The table lists the Poisson's ratio, elastic constant C13, volume per atom and bulk modulus of 8 crystals of three elements. All values were calculated with PET-OMat-S in UPET.

```
crystal   structure  Poisson's ratio  C13 (GPa)  volume per atom (Å³)  bulk modulus (GPa)
NaPbSb       P4/nmm            0.440         20                34.633               21.31
CuAgSb2       P-3m1            0.377         45                22.163               62.41
LiAsSe2        R-3m            0.239         21                20.840               43.13
FeCu5Sn6        R-3            0.308         45                19.067               66.32
TiFe2Mo      P4/mmm            0.307        167                12.879              196.37
AlMo3C2    P6_3/mmc            0.288        168                12.417              210.12
TiCrC2       P4/mmm            0.219         86                 9.387              217.84
TiCrN2       P4/mmm            0.243         91                 9.241              213.68
```

The volume per atom and the Poisson's ratio tend to rise together. A crystal with a larger volume per atom usually has a higher Poisson's ratio too. Compare LiAsSe2 with TiFe2Mo. The volume per atom is larger for LiAsSe2 (20.840 Å³) than for TiFe2Mo (12.879 Å³). But the Poisson's ratio of LiAsSe2 (0.239) is lower than that of TiFe2Mo (0.307).